For 17 crystals that contain calcium I calculated the band gap and Poisson's ratio with r2SCAN, using VASP 6.6.1, and collected the results below.

```
crystal	band gap (eV)	Poisson's ratio
BaCaNb2O6 (Fm-3m)	0.0	0.3005
CaPt2 (cubic Laves)	0.0	0.3130
CaSi2 (P4_132)	0.0	0.3395
Ca6SiGeO2 (Fm-3m)	0.2	0.1679
K5Ca2P3 (I4/mmm)	0.9	0.2341
Ca2InAgSe4 (I-42m)	1.7	0.4266
SrCa2AsBr3 (P4/mmm)	1.7	0.2308
CaMg3Se4 (Pm-3m)	2.1	0.2209
Ca4SeS3 (Pm-3m)	2.7	0.2137
CaS (rock salt)	2.8	0.2096
CaTeO4 (I4_1/a)	2.9	0.2942
CaMg3H8 (Immm)	3.3	0.2674
CaSnO3 (R-3)	3.7	0.3054
CaAs2O6 (P-31m)	4.4	0.2657
CaPb3F8 (Pm-3m)	4.8	0.3414
Ca3CdF8 (Pm-3m)	5.8	0.3103
CsCaF3 (cubic perovskite)	8.0	0.2635
```

Ca2InAgSe4 has the highest Poisson's ratio in the table at 0.4266, and Ca6SiGeO2 the lowest at 0.1679. I don't see any clear relation between band gap and Poisson's ratio in this table.